## Current results on shear modulus and formation energy for crystals that contain zinc

The table below lists the shear modulus and formation energy I have calculated so far for 14 crystals that contain zinc, using r2SCAN in GPAW 26.7.0.

```
crystal	structure	shear modulus (GPa)	formation energy (eV/atom)
HfZn3AlGa2	C2/m	54	-0.1836
ZnGeAs2	I-42d	45	-0.2401
ZnBeGaCuS4	I-4	44	-0.9137
ZnO	zinc blende	42	-1.6234
YZn	CsCl type	39	-0.4090
ZnS	zinc blende	37	-1.0093
ZnSe	wurtzite	30	-0.8497
Zn2AlAgS4	I-42m	29	-0.9554
ZnTe	wurtzite	26	-0.5688
ZnIn2S4	P-42m	24	-0.8416
Zn2CdSe3	P3m1	23	-0.7927
ZnIn2Se4	P-42m	22	-0.7563
ZnHgSe2	P3m1	19	-0.5303
ZnCdTe2	P3m1	18	-0.5433
```

Of the crystals in the table, HfZn3AlGa2 has the highest shear modulus (54 GPa) and ZnCdTe2 the lowest shear modulus (18 GPa). In this table, the shear modulus and the formation energy show no clear connection.